We ran PBE calculations in the unnamed code for 17 films with (10-10) faces. The table gives the resulting mean nearest-neighbour distance, ionisation energy and minimum direct gap for each of them.

| crystal | crystal structure | film | mean nearest-neighbour distance (Å) | ionisation energy (eV) | minimum direct gap (eV) |
|---|---|---|---|---|---|
| Zn3Cd3TeSe3S2(10-10) | P31m | 18.9 Å | 2.46 | 5.613 | 1.3 |
| SiO2(10-10) | P3_121 | 15.9 Å | 1.60 | 7.431 | 2.5 |
| Sc2InN3(10-10) | P-3m1 | 5.6 Å | 2.04 | 3.951 | 0.5 |
| LiMgP(10-10) | P-62m | 17.0 Å | 2.54 | 3.812 | 0.9 |
| GaAs(10-10) | wurtzite | 14.0 Å | 2.46 | 4.866 | 0.7 |
| SnPb2Te2Se(10-10) | P-3m1 | 15.7 Å | 3.02 | 4.386 | 0.6 |
| AlP(10-10) | wurtzite | 16.8 Å | 2.35 | 5.677 | 1.9 |
| Mg6Te2SeS3(10-10) | P31m | 6.4 Å | 2.48 | 5.864 | 2.7 |
| CaLiAs(10-10) | P-62m | 12.4 Å | 2.78 | 2.963 | 0.8 |
| Ga5InAs3P3(10-10) | P31m | 6.0 Å | 2.40 | 5.475 | 1.4 |
| ZnS(10-10) | P6_3mc | 16.7 Å | 2.31 | 5.830 | 1.8 |
| AlN(10-10) | wurtzite | 8.1 Å | 1.83 | 5.617 | 2.6 |
| GaCuO2(10-10) | P6_3/mmc | 5.2 Å | 1.88 | 5.068 | 1.2 |
| Cd6TeSe2S3(10-10) | P31m | 13.0 Å | 2.57 | 5.678 | 1.3 |
| CdTe(10-10) | wurtzite | 8.1 Å | 2.79 | 5.339 | 1.4 |
| MgZn3CdGeO6(10-10) | – | 10 Å, Ge at the surface | 1.98 | 5.634 | 1.5 |
| InN(10-10) | wurtzite | 9.3 Å | 2.12 | 5.133 | 0.4 |

The minimum direct gap and the ionisation energy follow each other fairly well. A larger minimum direct gap usually means a higher ionisation energy. Not every crystal fits, though. LiMgP(10-10) has a minimum direct gap of 0.9 eV against 0.4 eV for InN(10-10), but its ionisation energy, at 3.812 eV, is lower than the 5.133 eV of InN(10-10).

Among these crystals, SiO2(10-10) has the highest ionisation energy, at 7.431 eV, while CaLiAs(10-10) has the lowest ionisation energy, at 2.963 eV. For the 3 entries that contain oxygen, the mean ionisation energy comes to 6.044 eV, while the remaining crystals average 5.015 eV.